For 6 crystals of space group P3m1 that contain iridium, we worked out the net spin moment per atom, density of states near the Fermi level and degree of spin polarisation near the Fermi level. The method was r2SCAN, and the program was VASP. The table shows the values. Before these calculations, the structures had been relaxed with a different method, PBEsol. The mean atomic mass is not a calculated result. It follows from the formula.

<table>
<tr><th>crystal</th><th>mean atomic mass (u)</th><th>net moment per atom (μB)</th><th>DOS within 0.2 eV of the Fermi level (states/eV per atom)</th><th>degree of spin polarisation (%)</th></tr>
<tr><td>Al3CoIr4</td><td>113.6</td><td>0.124</td><td>0.50</td><td>8</td></tr>
<tr><td>Al3CoNiIr</td><td>65.1</td><td>0.230</td><td>0.27</td><td>54</td></tr>
<tr><td>NiCuIr</td><td>104.8</td><td>0.304</td><td>0.78</td><td>10</td></tr>
<tr><td>NiIr</td><td>125.5</td><td>0.346</td><td>1.22</td><td>34</td></tr>
<tr><td>CoIr</td><td>125.6</td><td>0.970</td><td>1.06</td><td>24</td></tr>
<tr><td>Co2NiIr</td><td>92.2</td><td>1.275</td><td>0.86</td><td>48</td></tr>
</table>

Co2NiIr has the largest net spin moment per atom in the table, at 1.275 μB. Al3CoIr4 has the smallest net spin moment per atom, at 0.124 μB. In most cases, a higher density of states near the Fermi level goes with a larger net spin moment per atom. There may be exceptions. The trend does not hold for NiIr and Co2NiIr. NiIr has a density of states near the Fermi level of 1.22 states/eV per atom and Co2NiIr one of 0.86 states/eV per atom. Still, the net spin moment per atom of NiIr is smaller: 0.346 μB against 1.275 μB.